## Crystals that contain sulfur: band gap and formation energy

Below are the band gap and formation energy of 6 crystals that contain sulfur. All values were calculated with LDA, using GPAW 26.7.0.

```
crystal,band gap (eV),formation energy (eV/atom)
Nb2S5 (I4/mmm),0.00,-0.582
HfNbV2S8 (P2/m),0.00,-1.122
K2TaVS6 (P4/mmm),0.00,-1.015
Cu2SnS3 (Cc),0.00,-0.450
AgRu3S3 (P6_3/m),0.00,-0.163
Zn5Cd3S8 (Pm),1.48,-0.807
```

Between the band gap and the formation energy there is no clear relation in this data. The formation energy ranges from -1.122 eV/atom for HfNbV2S8 to -0.163 eV/atom for AgRu3S3. As a rule, LDA underestimates band gaps relative to measurement.